Computed with MACE-MPA-0+D3(BJ) (MACE 0.3.16): mean nearest-neighbour distance, elastic constant C11 and shear modulus for 9 crystals of four elements.

```
crystal	structure	mean nearest-neighbour distance (Å)	C11 (GPa)	shear modulus (GPa)
Zn2Cd4SeS5	P3m1	2.454	82.34	15
Mg2Al2Te2S3	P-3m1	2.423	87.57	19
AlGaInAs3	P3m1	2.479	116.68	28
Lu2GaInO6	R3	2.072	284.97	68
Cd2SiSnO6	R3	1.929	285.88	48
InSiCN	P3m1	1.897	286.07	80
GdAl2GaO6	R3	1.942	341.33	84
NaLaTi2O6	P4/mmm	2.087	349.73	98
Sc2Al2InN5	R3m	2.155	416.80	133
```

The elastic constant C11 and the shear modulus tend to move together: higher elastic constant C11, higher shear modulus. Cd2SiSnO6 breaks the pattern relative to Lu2GaInO6, with a higher elastic constant C11 (285.88 GPa vs 284.97 GPa) but a lower shear modulus (48 GPa vs 68 GPa).